Calculated elastic constant C13 and elastic constant C11 for crystals of two elements

Calculated values of the elastic constant C13 and elastic constant C11 for 13 crystals of two elements are collected in the table. The calculations used rVV10 in VASP.

| crystal | structure | C13 (GPa) | C11 (GPa) |
|---|---|---|---|
| WS2 | P6_3/mmc | 13.3 | 226.4 |
| MoS2 | P6_3/mmc | 13.4 | 206.8 |
| WTe2 | P6_3/mmc | 13.9 | 119.6 |
| WSe2 | P6_3/mmc | 14.3 | 173.9 |
| GeO | P4/nmm | 14.5 | 101.2 |
| MoSe2 | P6_3/mmc | 14.7 | 160.2 |
| ZrTe2 | CdI2 type | 14.8 | 69.0 |
| WTe2 | R3m | 16.1 | 119.1 |
| SnO | P4/nmm | 16.7 | 90.2 |
| MoSe2 | R3m | 17.6 | 160.8 |
| PtSe2 | CdI2 type | 34.3 | 157.8 |
| SnO2 | I4_1/amd | 105.4 | 271.6 |
| HfO2 | I4_1/amd | 137.7 | 355.2 |

- The elastic constant C13 and the elastic constant C11 show no clear relation in this table.
- For WS2 226.4 GPa, WSe2 173.9 GPa, WTe2 (P6_3/mmc) 119.6 GPa, where a single element moves down its group, the elastic constant C11 falls every time.
- Looking at the elastic constant C11 column, the highest value belongs to HfO2 (355.2 GPa) and the lowest to ZrTe2 (69.0 GPa).
- The 3 crystals that contain tellurium have a mean elastic constant C11 of 102.6 GPa. For the others, the mean is 190.4 GPa.